Density of states near the Fermi level, defect formation energy and maximum shift of a host atom computed for carbon interstitials

We used the unnamed code with PBE to calculate the density of states near the Fermi level, defect formation energy and maximum shift of a host atom of 10 carbon interstitials, and the table summarizes what came out.

```
crystal,crystal structure,defect,DOS within 0.4 eV of the Fermi level (states/eV per atom),defect formation energy (eV),max. shift of a host atom (Å)
ZrHfCN,Pmn2_1,"C interstitial, cell of 33 atoms",0.274,2.98,0.3
GeSn,Fmmm,"C interstitial, +3% biaxial strain in the (001) plane, cell of 37 atoms",0.434,2.11,0.7
GeSn4C3,R3m,"C interstitial, cell of 33 atoms",0.179,1.21,1.9
Zr2Al,I4/mcm,"C interstitial, cell of 25 atoms",0.982,-0.43,0.3
Ge,R-3,"C interstitial, cell of 33 atoms",0.199,2.61,0.9
Ni3Pt,Cu3Au type,"C interstitial, cell of 33 atoms",1.460,0.67,0.1
Be12Pt,I4/mmm,"C interstitial, cell of 53 atoms",0.168,3.13,0.5
TiNbMo2,C2/m,"C interstitial, cell of 33 atoms",0.937,-0.25,0.4
Al6CoNi3Ru2,Cmmm,"C interstitial, cell of 37 atoms",0.426,2.56,0.3
Hf2CN,C2/m,"C interstitial, cell of 33 atoms",0.204,4.60,1.3
```

On the whole, crystals with a higher defect formation energy tend to have a lower density of states near the Fermi level, although the trend is not without exceptions. The C interstitial in ZrHfCN and the C interstitial in GeSn4C3 go against this tendency: with a defect formation energy of 2.98 eV, the C interstitial in ZrHfCN exceeds the C interstitial in GeSn4C3 (1.21 eV) in this respect, yet its density of states near the Fermi level, 0.274 states/eV per atom, is higher than that of the C interstitial in GeSn4C3, 0.179 states/eV per atom. Of all the crystals listed, the C interstitial in Ni3Pt has the highest density of states near the Fermi level (1.460 states/eV per atom) and the C interstitial in Be12Pt the lowest (0.168 states/eV per atom). The 3 crystals that contain carbon have a mean density of states near the Fermi level of 0.219 states/eV per atom, compared with 0.658 states/eV per atom for the others. Defect energies are given for neutral defects, with the pure elements as the source and sink of atoms.